Calculated volume per atom and band gap of crystals of two elements

The values in the table are not measured but calculated: volume per atom and band gap for 10 crystals of two elements, obtained with PBE+D3 in CP2K 2026.2. Measured band gaps are usually larger than those obtained with PBE+D3.

```
crystal             volume per atom (Å³)  band gap (eV)
AuBr (P4_2/ncm)                     27.1            1.3
TeSe5 (C2)                          27.1            0.4
SiSn3 (P3m1)                        32.1            0.0
Sb2Se3 (Pnnm)                       27.5            0.2
BaC2 (P6/mmm)                       12.5            0.0
GeO2 (Fddd)                         16.8            3.0
InSn2 (P2)                          28.4            0.0
SiC (NiAs type)                      8.4            0.0
ZnO (zinc blende)                   12.3            0.6
AlCu3 (Cu3Au type)                  12.0            0.0
```

In this table, the band gap and the volume per atom show no clear relation.